Crystals that contain magnesium: Fermi velocity and minimum optical phonon frequency

Here we consider 6 crystals that contain magnesium and report their Fermi velocity and minimum optical phonon frequency, which were calculated at the PBEsol level with GPAW 26.7.0.

| crystal | structure | mean Fermi velocity (×10⁵ m/s) | min. optical phonon at Γ (cm⁻¹) |
|---|---|---|---|
| LaYMgOs | F-43m | 4.31 | 68.9 |
| LuMg3 | Cu3Au type | 5.30 | 151.6 |
| Mg2Sb | antifluorite | 7.75 | 169.2 |
| LiMgHg | half-Heusler | 9.06 | 130.3 |
| Mg3Sn | Cu3Au type | 9.65 | 129.3 |
| MgZn2Au | Heusler | 13.96 | 114.5 |

The highest minimum optical phonon frequency in the table belongs to Mg2Sb (169.2 cm⁻¹), and the lowest to LaYMgOs (68.9 cm⁻¹). Within this table, the Fermi velocity and the minimum optical phonon frequency show no clear relation to each other.